### Calculated Fermi velocity and volume per atom of crystals that contain carbon

Here we look at 9 crystals that contain carbon. Their Fermi velocity and volume per atom were calculated in the unnamed plane-wave code with r2SCAN, and the table below shows the results. The mean atomic mass is included for comparison. It follows from the formula rather than from any calculation.

\begin{tabular}{lrrr}
\hline
crystal & mean atomic mass (u) & mean Fermi velocity (×10⁵ m/s) & volume per atom (Å³) \\
\hline
TaMoC2 (P4/mmm) & 75 & 7.1 & 10.7 \\
ZrWC2 (R-3m) & 75 & 6.2 & 11.5 \\
NiGeC (half-Heusler) & 48 & 5.6 & 11.7 \\
TaVC2 (R-3m) & 64 & 5.0 & 10.1 \\
Hg2C (antifluorite) & 138 & 4.9 & 18.0 \\
WSiC2 (P-4m2) & 59 & 4.1 & 11.8 \\
Ta2C (R-3m) & 125 & 3.8 & 13.9 \\
GePb2C (P3m1) & 125 & 3.8 & 25.0 \\
V2GeC (C2/m) & 47 & 3.3 & 12.0 \\
\hline
\end{tabular}

Crystals with a larger volume per atom tend to have a lower Fermi velocity. Not every pair follows the trend. Compare ZrWC2 and TaVC2: the volume per atom is 11.5 Å³ for ZrWC2 and 10.1 Å³ for TaVC2, while the Fermi velocity is 6.2 ×10⁵ m/s and 5.0 ×10⁵ m/s, so here the Fermi velocity is higher for the crystal whose volume per atom is larger. As for the Fermi velocity, the two ends of the range are marked by TaMoC2 with 7.1 ×10⁵ m/s and by V2GeC with 3.3 ×10⁵ m/s.